Calculated volume per atom, Poisson's ratio and elastic constant C13 for elemental crystals

For 7 elemental crystals we calculated the volume per atom, Poisson's ratio and elastic constant C13 with CHGNet 0.3.0 in the chgnet package, and the table collects those values.

| crystal | volume per atom (Å³) | Poisson's ratio | C13 (GPa) |
|---|---|---|---|
| Al (hcp) | 16.6 | 0.4013 | 45.50 |
| Si (I4/mmm) | 21.5 | 0.3520 | 48.25 |
| Co (hcp) | 10.9 | 0.3500 | 48.81 |
| Ti (hcp) | 17.4 | 0.4460 | 73.46 |
| Zr (P6/mmm) | 23.2 | 0.4499 | 80.25 |
| C (P6_3/mmc) | 5.7 | 0.2517 | 134.94 |
| Ru (hcp) | 14.0 | 0.4271 | 245.22 |

There's a tendency here. Where the volume per atom is larger, the Poisson's ratio is usually higher as well. Against the trend, Si has a larger volume per atom than Ru, 21.5 Å³ against 14.0 Å³, and a Poisson's ratio that is lower, 0.3520 against 0.4271. The Poisson's ratio spans from 0.2517 for C up to 0.4499 for Zr.